Here we give the band gap, surface energy and electron affinity for 12 films that contain nitrogen. These are calculated values, obtained with PBEsol in Quantum ESPRESSO.

| crystal | crystal structure | film | band gap (eV) | surface energy (J/m²) | electron affinity (eV) |
|---|---|---|---|---|---|
| GaInN2(100) | Pmn2_1 | 5.0 Å | 0.61 | 1.57 | 4.8 |
| Sc3AlInN5(110) | I4mm | 4.4 Å | 0.73 | 1.12 | 3.1 |
| Sc3Ga2N5(100) | C2/m | 9.0 Å | 0.90 | 2.73 | 3.5 |
| Y2ScInN4(11-20) | R-3m | 6.7 Å | 1.02 | 2.05 | 2.6 |
| AlBN2(010) | Cm | 4.0 Å | 1.05 | 2.79 | 3.8 |
| ScAlN2(11-20) | R-3m | 6.0 Å | 1.20 | 2.65 | 2.8 |
| Al2GaN3(11-20) | P3m1 | 4.7 Å | 1.49 | 2.34 | 3.9 |
| MgGeN2(100) | Pna2_1 | 5.5 Å | 1.55 | 1.64 | 3.4 |
| Si2GeN4(010) | P2_1/m | 6.0 Å | 1.68 | 2.52 | 4.6 |
| SiGeN2O(010) | Cm | 8.9 Å | 1.98 | 1.94 | 4.6 |
| Ga3AlN4(010) | Cm | 6.3 Å | 2.06 | 1.98 | 3.9 |
| GaAlN2(010) | Pmc2_1 | 16.3 Å | 2.36 | 1.84 | 3.5 |

Of all the crystals in the table, GaInN2(100) has the largest electron affinity (4.8 eV) and Y2ScInN4(11-20) has the smallest electron affinity (2.6 eV). Across the table, the electron affinity does not follow the band gap in any obvious way. Mean electron affinity: 3.0 eV for the 4 crystals that contain scandium, 4.1 eV for all others.